Crystals of space group P-62m: mean nearest-neighbour distance and density

For 9 crystals of space group P-62m I calculated the mean nearest-neighbour distance and density with SevenNet-l3i5, running the calculations in SevenNet 0.13.0. The table lists the results. The column with the mean atomic mass comes from the formulas, not from the calculations.

| crystal | mean nearest-neighbour distance (Å) | mean atomic mass (u) | density (g/cm³) |
|---|---|---|---|
| FePtAs | 2.4697 | 108.6 | 12.5 |
| MnFeAs | 2.4180 | 61.9 | 7.9 |
| HfRhGe | 2.6263 | 118.0 | 11.8 |
| TaN | 2.0938 | 97.5 | 14.0 |
| FePtP | 2.3943 | 94.0 | 11.2 |
| CaAgGe | 2.8520 | 73.5 | 5.5 |
| KS | 2.6692 | 35.6 | 1.9 |
| FePtSb | 2.6017 | 124.2 | 12.3 |
| Ta6Si2B | 2.5698 | 128.1 | 13.5 |

Of all the crystals here, TaN has the highest density (14.0 g/cm³) and KS the lowest density (1.9 g/cm³). On the whole, a higher density goes with a higher mean atomic mass in this table.

This does not hold for TaN and FePtSb: TaN has the higher density of the two, 14.0 g/cm³ against 12.3 g/cm³, and still the lower mean atomic mass, 97.5 u against 124.2 u. The larger volume per atom of FePtSb explains why it is less dense than TaN despite its heavier atoms. It is 16.74 Å³, while that of TaN is 11.57 Å³. Because density is mean atomic mass divided by volume per atom, this is the whole reason. Replacing one element by the next one down its group does not shift the density consistently in one direction: FePtP 11.2 g/cm³, FePtAs 12.5 g/cm³, FePtSb 12.3 g/cm³.